Progress table: volume per atom, lattice parameter c and density of crystals of space group P4/mbm that contain boron

In this round I calculated volume per atom, lattice parameter c and density for 9 crystals of space group P4/mbm that contain boron using UPET 0.3.1 with PET-MAD-S 1.6, and I list the values here. The mean atomic mass column is taken from the formulas and not from any of the runs.

```json
[
  {"crystal": "LaB4", "volume per atom (Å³)": 11.2, "mean atomic mass (u)": 36.4, "c (Å)": 4.164, "density (g/cm³)": 5.4},
  {"crystal": "YB4", "volume per atom (Å³)": 10.2, "mean atomic mass (u)": 26.4, "c (Å)": 4.014, "density (g/cm³)": 4.3},
  {"crystal": "LaB2C2", "volume per atom (Å³)": 11.6, "mean atomic mass (u)": 36.9, "c (Å)": 4.004, "density (g/cm³)": 5.3},
  {"crystal": "LuB4", "volume per atom (Å³)": 9.7, "mean atomic mass (u)": 43.6, "c (Å)": 3.953, "density (g/cm³)": 7.4},
  {"crystal": "YB2C2", "volume per atom (Å³)": 10.4, "mean atomic mass (u)": 26.9, "c (Å)": 3.645, "density (g/cm³)": 4.3},
  {"crystal": "LuB2C2", "volume per atom (Å³)": 9.8, "mean atomic mass (u)": 44.1, "c (Å)": 3.460, "density (g/cm³)": 7.5},
  {"crystal": "Mo3B2", "volume per atom (Å³)": 11.4, "mean atomic mass (u)": 61.9, "c (Å)": 3.166, "density (g/cm³)": 9.0},
  {"crystal": "V3B2", "volume per atom (Å³)": 9.8, "mean atomic mass (u)": 34.9, "c (Å)": 3.011, "density (g/cm³)": 5.9},
  {"crystal": "Ta3Ru5B2", "volume per atom (Å³)": 13.2, "mean atomic mass (u)": 107.0, "c (Å)": 3.009, "density (g/cm³)": 13.4}
]
```

Broadly, a crystal with a larger lattice parameter c has a lower density in these results. The trend fails for LaB4 and YB2C2. LaB4 leads in lattice parameter c, 4.164 Å to 3.645 Å, and yet its density of 5.4 g/cm³ is higher than the 4.3 g/cm³ of YB2C2. Another exception comes from LuB2C2 and V3B2. Although LuB2C2 has the larger lattice parameter c of the two (3.460 Å versus 3.011 Å), its density (7.5 g/cm³) is higher than that of V3B2 (5.9 g/cm³). The lattice parameter c of V3B2, 3.011 Å, is close to that of Ta3Ru5B2, 3.009 Å. The density is not, since I get 5.9 g/cm³ and 13.4 g/cm³.